# Minimum direct gaps in a set of crystals that contain bismuth

This table gathers calculated minimum direct gaps for 12 crystals that contain bismuth. The calculations were done in Quantum ESPRESSO 7.5 with PBE. All structures used here had first been relaxed with rev-vdW-DF2. The mean atomic mass simply follows from each formula and does not come from the calculations.

```
crystal      structure  mean atomic mass (u)  minimum direct gap (eV)
TaSn2BiO6         Pmm2                  72.3                    1.756
TaPb2BiO6         Pmm2                  90.0                    1.677
GeBi4Te7         P-3m1                 150.1                    0.410
GeBi2Te2Se2        R3m                 129.1                    0.407
GeBiSbTe4          R3m                 130.5                    0.364
GeBi2Te4           R3m                 143.0                    0.356
SnBi4Te7         P-3m1                 154.0                    0.334
GeBi2Te3Se         R3m                 136.1                    0.321
GeBi2Sb2I2        R-3m                 141.1                    0.308
SnBiSbTe4          R3m                 137.1                    0.231
GeBi2As2I2        R-3m                 127.7                    0.183
GeBiSb3Te7        P3m1                 128.3                    0.177
```

- The minimum direct gap spans from 0.177 eV for GeBiSb3Te7 to 1.756 eV for TaSn2BiO6.
- In this table the minimum direct gap and the mean atomic mass are not related in any clear way.
- The mean minimum direct gap is 0.316 eV for the 8 crystals that contain germanium and 1.000 eV for those that do not.